### Calculated substitution energy, density of states near the Fermi level and distance to the site's neighbours of point defects in crystals that contain selenium

For this report I calculated the substitution energy, density of states near the Fermi level and distance to the site's neighbours of 8 point defects in crystals that contain selenium, using PBEsol in VASP 6.6.1, and the results are gathered in the table below.

```
crystal  crystal structure                      defect  substitution energy (eV)  DOS within 0.4 eV of the Fermi level (states/eV per atom)  mean distance to neighbours (Å)
Bi2Se             I4_1/amd   C-doped, cell of 24 atoms                      3.96                                                        0.4                             2.34
Ta4SeS                P4mm   P-doped, cell of 24 atoms                      0.15                                                        0.5                             2.57
CoSe             NiAs type  Sb-doped, cell of 36 atoms                      2.75                                                        0.9                             2.66
Cu3Se2             P-42_1m  In-doped, cell of 30 atoms                     -0.04                                                        0.5                             2.68
CuSe2                 Pnnm  Cd-doped, cell of 24 atoms                     -0.34                                                        0.4                             2.75
InAgSe2               R-3m  Cd-doped, cell of 28 atoms                      0.49                                                        0.4                             2.82
CdSnSe2             P4/mmm  In-doped, cell of 32 atoms                     -0.05                                                        0.2                             2.98
In2TeSe               R-3m  Cl-doped, cell of 28 atoms                     -0.18                                                        0.5                             3.06
```

The substitution energy ranges from -0.34 eV for Cd-doped CuSe2 up to 3.96 eV for C-doped Bi2Se. Crystals whose distance to the site's neighbours is larger mostly turn out to have a lower substitution energy. Cd-doped InAgSe2 goes against this. Its distance to the site's neighbours is larger than that of In-doped Cu3Se2 (2.82 Å against 2.68 Å), yet its substitution energy is higher (0.49 eV against -0.04 eV). Although the distance to the site's neighbours of Sb-doped CoSe (2.66 Å) is very close to that of In-doped Cu3Se2 (2.68 Å), the substitution energy is quite different: 2.75 eV against -0.04 eV.